Using WC in FLEUR, we calculated the minimum direct gap and effective electron mass of 13 crystals of four elements, and the results are collected in the table below. The structures used here come from an earlier relaxation with PBEsol, a different method from the one used for the values. Unlike the other columns, the mean atomic mass was not calculated but simply read off the chemical formula.

| crystal | structure | mean atomic mass (u) | minimum direct gap (eV) | electron mass (mₑ) |
|---|---|---|---|---|
| MgCdSeS | R3m | 62 | 1.56 | 0.15 |
| MgZn2SeS2 | P3m1 | 50 | 1.70 | 0.16 |
| BeCdSeS | R3m | 58 | 1.82 | 0.18 |
| MgIn4CdO8 | F-43m | 52 | 1.45 | 0.20 |
| YAl2GaN4 | P3m1 | 34 | 2.24 | 0.23 |
| LuAlGa2O6 | R3 | 44 | 3.30 | 0.32 |
| ZrZnAl2N4 | Pm | 33 | 2.47 | 0.35 |
| Cs2TaNbO6 | Fm-3m | 64 | 1.55 | 0.40 |
| BaCuSeF | P4/nmm | 75 | 1.33 | 0.43 |
| Ti4PdPt3Ge4 | P-43m | 98 | 0.88 | 0.54 |
| Li2TaSbO6 | R3 | 41 | 3.53 | 0.70 |
| LaYAl2O6 | R32 | 38 | 4.56 | 1.30 |
| Ti4PdPt3Sn4 | P-43m | 113 | 0.75 | 1.32 |

No crystal in the table has an effective electron mass above that of Ti4PdPt3Sn4, which comes to 1.32 mₑ, and none falls below that of MgCdSeS, at 0.15 mₑ. There is no obvious pattern linking the effective electron mass to the mean atomic mass in this set. A mean effective electron mass of 0.16 mₑ for the 3 crystals that contain sulfur compares with 0.58 mₑ for all the others. LaYAl2O6 (1.30 mₑ) and Ti4PdPt3Sn4 (1.32 mₑ) are a near match in effective electron mass. In mean atomic mass, however, they stand well apart, at 38 u and 113 u.